**Calculated band gaps of crystals of space group I-4m2 that contain tellurium**

The following table gives band gaps for 18 crystals of space group I-4m2 that contain tellurium. The values were obtained with r2SCAN, as implemented in VASP. Before these calculations, all structures had been relaxed with PBEsol. The mean atomic mass is derived from the composition and does not depend on the calculations.

| crystal | band gap (eV) | mean atomic mass (u) |
|---|---|---|
| Cd2HgTe3 | 0.620 | 134.70 |
| Hg5TeSe4 | 0.000 | 144.64 |
| Zn5TeS4 | 1.595 | 58.27 |
| Cd5TeS4 | 0.959 | 81.79 |
| Hg5TeS4 | 0.000 | 125.88 |
| ZnHg2Te3 | 0.182 | 141.56 |
| Mn2HgTe3 | 0.365 | 115.54 |
| Cd3Te2Se | 1.064 | 111.90 |
| MnTe | 1.854 | 91.27 |
| Sc2GeTe2Se2 | 0.257 | 82.24 |
| Mg3ZnCd4Te8 | 1.823 | 100.55 |
| GeSb2Te2Se2 | 0.000 | 104.18 |
| GeSb2Te4 | 0.000 | 118.08 |
| Zn3Hg2Te5 | 0.681 | 123.53 |
| Zn5TeSe4 | 1.642 | 77.04 |
| MgCd4Te3Se2 | 1.308 | 101.47 |
| GeBi2Te2Se2 | 0.000 | 129.10 |
| GeBiSbTe4 | 0.000 | 130.54 |

The band gap decreases steadily down the group in the series Zn5TeS4 1.595 eV, Cd5TeS4 0.959 eV, Hg5TeS4 0.000 eV. The band gap and the mean atomic mass tend to run in opposite directions: a larger band gap usually comes with a lower mean atomic mass.

Cd2HgTe3 does not follow this tendency: its band gap is larger than that of GeSb2Te2Se2 (0.620 eV compared with 0.000 eV), yet its mean atomic mass is higher (134.70 u compared with 104.18 u). The same holds for Cd3Te2Se relative to Sc2GeTe2Se2: the band gap is larger for Cd3Te2Se (1.064 eV vs. 0.257 eV), whereas the mean atomic mass is higher (111.90 u vs. 82.24 u).